## Computed change in volume per atom and distance to the site's neighbours for point defects in crystals that contain aluminium

I've put the change in volume per atom and distance to the site's neighbours of 14 point defects in crystals that contain aluminium into the table below. The figures come from r2SCAN calculations run in the unnamed plane-wave code.

```
crystal,crystal structure,defect,change in volume (%),mean distance to neighbours (Å)
AlIn2N3,Cm,16.7% Si,10.8,2.46
Al2Cu,I4/mcm,12.5% Ta,4.2,2.66
TiAl,P4/mmm,6.25% Zr,1.3,2.89
AlGaIn2Sb4,Cm,"Ge-doped, cell of 32 atoms",0.9,2.74
La2Al7Cu,P4mm,10% Ba,0.9,3.47
AlGa3In2N6,P3m1,"O-doped, cell of 48 atoms",0.6,2.06
AlPt3,I4/mcm,"Au-doped, cell of 32 atoms",0.5,2.79
BaAl2Se2S2,Cccm,"P-doped, cell of 28 atoms",0.4,2.35
ThAl2Au2,P4/nmm,10% La,0.3,3.40
TiAl6Mo,C2/m,"V-doped, cell of 48 atoms",-0.1,2.76
Al2SbAs,P3m1,4.17% Zn,-0.3,2.50
LiZrAlPd,F-43m,"Be-doped, cell of 32 atoms",-0.3,2.69
Nb2AlC,P6_3/mmc,"W-doped, cell of 32 atoms",-0.7,2.13
Zn2Al7,P-31m,"Ni-doped, cell of 27 atoms",-1.9,2.73
```

The distance to the site's neighbours ranges from 2.06 Å for O-doped AlGa3In2N6 up to 3.47 Å for La2Al7Cu with 10% Ba. The distance to the site's neighbours and the change in volume per atom seem to vary quite independently of each other in these crystals.